Here we have 11 crystals of space group Cmm2, and for each one the table lists the Debye temperature, longitudinal speed of sound, Young's modulus and density, which we calculated with r2SCAN in the unnamed plane-wave code.

\begin{tabular}{lrrrr}
\hline
crystal & elastic Debye temperature (K) & longitudinal speed of sound (km/s) & Young's modulus (GPa) & density (g/cm³) \\
\hline
BaZrAg2Te4 & 135 & 2.48 & 25.84 & 5.6 \\
ZnCd3Te2Se2 & 186 & 3.54 & 45.17 & 5.6 \\
MgCd3Se2S2 & 215 & 4.11 & 45.58 & 4.6 \\
Mg3Zn2Hg3Se8 & 201 & 3.71 & 48.76 & 5.6 \\
FeCu3Se2S2 & 251 & 3.70 & 52.64 & 4.9 \\
Ga2In2SbP3 & 316 & 4.92 & 95.31 & 4.9 \\
Mg2Bi3SbO12 & 465 & 5.87 & 198.90 & 7.4 \\
SiGePb2O8 & 490 & 6.18 & 226.28 & 8.1 \\
TaNbW2 & 307 & 4.79 & 235.02 & 15.8 \\
Mg2BiSb3O12 & 564 & 6.83 & 244.02 & 6.5 \\
TaWMo2 & 378 & 5.44 & 307.08 & 14.3 \\
\hline
\end{tabular}

The density spans from 4.6 g/cm³ for MgCd3Se2S2 up to 15.8 g/cm³ for TaNbW2. Now compare Young's modulus with density: crystals with a higher Young's modulus mostly have a higher density too.

Not every crystal fits, though. FeCu3Se2S2 has a Young's modulus of 52.64 GPa against 25.84 GPa for BaZrAg2Te4, but its density, at 4.9 g/cm³, is lower than the 5.6 g/cm³ of BaZrAg2Te4. Take the 4 crystals that contain selenium. Their mean density is 5.2 g/cm³. For the remaining crystals it's 8.9 g/cm³.